Listed below are the band gap, ionisation energy and electron affinity of 9 films that contain oxygen, each computed at the r2SCAN+D3(BJ) level with the unnamed code. Structural relaxation had been carried out beforehand with r2SCAN, and those structures were used without change.

```
crystal          crystal structure    film  band gap (eV)  ionisation energy (eV)  electron affinity (eV)
Nb2Cu3O8(001)                  P-1  11.5 Å           0.83                    7.55                   6.724
Zn2CuAs2O8(001)                P-1  18.8 Å           1.58                    7.63                   6.055
CdSnO3(11-20)                  R-3   8.2 Å           1.71                    7.07                   5.361
SrBiIO2(100)                  Cmcm  11.7 Å           2.04                    6.24                   4.201
NbAlO4(010)                   Pbcn  11.3 Å           3.18                    7.10                   3.915
ZrTiO4(110)                   C2/m  11.0 Å           3.69                    7.33                   3.645
LuGaO3(11-20)                  R3c   8.1 Å           3.10                    6.65                   3.557
SrBiClO2(100)                 Cmcm   5.7 Å           2.86                    6.37                   3.514
KSbO3(10-11)                   R-3  13.6 Å           3.22                    5.03                   1.811
```

Crystals with a larger electron affinity generally had a smaller band gap, although the trend was not strict. For NbAlO4(010) and SrBiClO2(100), the relation was reversed: NbAlO4(010) had the larger electron affinity (3.915 eV, compared with 3.514 eV), yet its band gap (3.18 eV) was larger than that of SrBiClO2(100) (2.86 eV). The largest electron affinity in the set belonged to Nb2Cu3O8(001), at 6.724 eV, while KSbO3(10-11) had the smallest electron affinity, at 1.811 eV.